The table below lists the maximum zone-centre phonon frequency without LO shift, minimum optical phonon frequency and mean nearest-neighbour distance of 9 crystals that contain hafnium, calculated with PBEsol in CP2K 2026.2.

| crystal | structure | max. phonon at Γ, no LO shift (cm⁻¹) | min. optical phonon at Γ (cm⁻¹) | mean nearest-neighbour distance (Å) |
|---|---|---|---|---|
| ZrHfSe4 | P-4m2 | 231 | −52 | 2.6731 |
| HfTiSiGe | Pmmm | 314 | 48 | 2.6907 |
| ZrHf2SnO8 | I-42m | 686 | 76 | 2.0369 |
| ZrHf | WC type | 128 | 78 | 3.1275 |
| ZrHfSi2 | P4/mmm | 365 | 94 | 2.6654 |
| HfCoBi | half-Heusler | 218 | 150 | 2.6692 |
| HfSiO4 | Cmmm | 852 | 172 | 1.8532 |
| HfPtSi | half-Heusler | 274 | 187 | 2.6166 |
| HfB2 | P6/mmm | 820 | 451 | 2.0374 |

The smallest mean nearest-neighbour distance belongs to HfSiO4, at 1.8532 Å. The largest belongs to ZrHf, at 3.1275 Å. As a rule, a larger mean nearest-neighbour distance goes with a lower maximum zone-centre phonon frequency without LO shift in this table, with some exceptions. Compare HfTiSiGe and HfCoBi: the mean nearest-neighbour distance is larger for HfTiSiGe (2.6907 Å, against 2.6692 Å), but the maximum zone-centre phonon frequency without LO shift is higher (314 cm⁻¹, against 218 cm⁻¹).

Where a phonon frequency in the table is negative, read it as imaginary. The structure is then not stable in this form.